Computed degree of spin polarisation near the Fermi level, net spin moment per atom and density of states near the Fermi level in crystals that contain lanthanum

The degree of spin polarisation near the Fermi level, net spin moment per atom and density of states near the Fermi level shown below were computed for 7 crystals that contain lanthanum using WC in GPAW 26.7.0. All calculations start from crystal structures that were first relaxed with PBE. The mean atomic mass listed in the table follows from the formula alone and was not computed.

| crystal | structure | degree of spin polarisation (%) | net moment per atom (μB) | DOS within 0.2 eV of the Fermi level (states/eV per atom) | mean atomic mass (u) |
|---|---|---|---|---|---|
| LaFe3Si2 | P6/mmm | 61.05 | 0.56 | 1.14 | 60 |
| LaCeH6 | R-3m | 98.48 | 0.13 | 1.08 | 36 |
| LaTiO3 | P3m1 | 93.25 | 0.20 | 0.50 | 47 |
| La2Ga4FeNi | Amm2 | 8.34 | 0.25 | 0.74 | 84 |
| LaCo2P2 | I4/mmm | 34.51 | 0.18 | 0.73 | 64 |
| KLaRu2Se6 | P4/mmm | 5.74 | 0.16 | 1.12 | 85 |
| La2AlFeO6 | P4/mmm | 57.26 | 0.25 | 0.27 | 46 |

Within this table, the degree of spin polarisation near the Fermi level and the net spin moment per atom show no clear relation to each other. Averaged over the 3 crystals that contain iron, the net spin moment per atom is 0.35 μB, while the remaining crystals average 0.17 μB.